We calculate the transverse speed of sound, mean nearest-neighbour distance and Poisson's ratio of 12 crystals that contain titanium. We use HSE06 and run the calculations in the unnamed plane-wave code. The table below shows the results. Mean atomic mass is a property of the formula. It is not an output of the calculations.

| crystal | structure | transverse speed of sound (km/s) | mean nearest-neighbour distance (Å) | mean atomic mass (u) | Poisson's ratio |
|---|---|---|---|---|---|
| TiNiGe | half-Heusler | 3.747 | 2.43 | 59.73 | 0.26 |
| Ti2VC3 | Immm | 6.511 | 2.10 | 30.45 | 0.20 |
| Ti7TaC4 | R3m | 3.568 | 2.09 | 47.01 | 0.30 |
| TiGeN2O | Cc | 3.507 | 1.79 | 32.90 | 0.31 |
| TiAlCu2 | P4/mmm | 3.594 | 2.60 | 50.49 | 0.24 |
| Ti3Co4Pt | R-3m | 2.910 | 2.39 | 71.80 | 0.34 |
| Ti3Ag5 | Amm2 | 2.039 | 2.84 | 85.37 | 0.33 |
| TiMoN | Imma | 3.749 | 2.03 | 52.61 | 0.32 |
| TiO2 | rutile | 5.431 | 1.94 | 26.62 | 0.28 |
| TiPtGe | half-Heusler | 2.683 | 2.57 | 105.19 | 0.32 |
| Ti3AlC | Pm-3m | 5.277 | 2.24 | 36.52 | 0.22 |
| HfTiAl4 | F-43m | 4.259 | 2.74 | 55.71 | 0.18 |

Ti3Ag5 shows the lowest transverse speed of sound, 2.039 km/s. Ti2VC3 shows the highest, 6.511 km/s. The transverse speed of sound and the Poisson's ratio tend to move in opposite directions. A higher transverse speed of sound usually goes with a lower Poisson's ratio. Ti7TaC4 has a transverse speed of sound of 3.568 km/s and a Poisson's ratio of 0.30. TiMoN has a higher transverse speed of sound, 3.749 km/s. Its Poisson's ratio, 0.32, is nonetheless higher. This pair goes against the trend. Group the crystals. Those that contain carbon (3 of them) average 5.119 km/s in transverse speed of sound. The remaining ones average 3.547 km/s.